**A table of electron affinity, minimum direct gap and ionisation energy for films with (001) faces**

Below are the electron affinity, minimum direct gap and ionisation energy of 8 films with (001) faces. None of these numbers comes from experiment. They were all calculated in GPAW 26.7.0 at the LDA level. The structures used here were not relaxed with the same method. They had been relaxed with r2SCAN first.

| crystal | crystal structure | film | electron affinity (eV) | minimum direct gap (eV) | ionisation energy (eV) |
|---|---|---|---|---|---|
| CsClO4(001) | F-43m | 12.1 Å | 1.849 | 5.439 | 7.27 |
| PbSe(001) | rock salt | 6.2 Å | 3.437 | 1.255 | 4.68 |
| Cs2Se(001) | Pnma | 21.4 Å | 1.557 | 1.573 | 3.09 |
| AgCl(001) | rock salt | 5.4 Å | 4.939 | 2.037 | 6.09 |
| HfO2(001) | P4_2/mnm | 9.6 Å | 2.419 | 3.909 | 6.29 |
| MgC2(001) | I4/mmm | 8.4 Å | 4.559 | 2.573 | 7.03 |
| Al4GeO8(001) | C2/m | 22.8 Å | 4.745 | 2.140 | 6.88 |
| MgSiO3(001) | C2/c | 7.4 Å | 3.066 | 3.321 | 6.20 |

Which crystal has the largest minimum direct gap? It is CsClO4(001), at 5.439 eV. The smallest belongs to PbSe(001), at 1.255 eV. Now compare ionisation energy and minimum direct gap. Crystals with a higher ionisation energy mostly have a larger minimum direct gap as well. This is a tendency, not a strict rule.

Here is a case that breaks the rule. MgC2(001) has an ionisation energy of 7.03 eV, HfO2(001) one of 6.29 eV. So the ionisation energy is higher for MgC2(001). Its minimum direct gap is 2.573 eV, though, and that is smaller than 3.909 eV for HfO2(001). A further case is Al4GeO8(001) versus MgSiO3(001). Al4GeO8(001) has the higher ionisation energy, 6.88 eV compared with 6.20 eV. Even so, its minimum direct gap is smaller. It comes to 2.140 eV, while MgSiO3(001) has 3.321 eV. In this table, 4 crystals contain oxygen. Their mean minimum direct gap is 3.702 eV. The remaining crystals average 1.859 eV.